**Computed shear modulus, elastic constant C12 and transverse speed of sound for crystals of space group P-6m2**

This table covers 10 crystals of space group P-6m2. Its columns give the shear modulus, elastic constant C12 and transverse speed of sound, computed with PET-OMAD-S using UPET. The mean atomic mass is given by the composition. The calculations do not produce it.

```
crystal     shear modulus (GPa)  C12 (GPa)  transverse speed of sound (km/s)  mean atomic mass (u)
TaNbIr6                     173      222.2                              2.92                 178.4
TaNb3N4                     193      176.4                              4.35                  64.5
HfTiN2                      149      153.8                              3.82                  63.6
La2Cu2SnPb                   32       61.1                              1.94                 121.8
Zr4AlIn                      46       92.9                              2.61                  84.4
HfTi7S8                     107       69.2                              4.42                  48.1
Cs2GeCS                      17       23.2                              1.86                  76.5
HfVN2                       142      171.2                              3.62                  64.4
ZrTaNb2N4                   156      179.8                              3.97                  64.3
Al3Pt                        26       93.0                              1.88                  69.0
```

In the table, TaNb3N4 has the highest shear modulus. That value is 193 GPa. At the other end sits Cs2GeCS, with 17 GPa. Now compare the elastic constant C12 with the shear modulus. Crystals whose elastic constant C12 is higher mostly have a higher shear modulus too. This is a tendency, not a strict rule. Al3Pt and HfTi7S8 break the pattern. The elastic constant C12 of Al3Pt is higher: 93.0 GPa against 69.2 GPa. But its shear modulus is lower: 26 GPa against 107 GPa.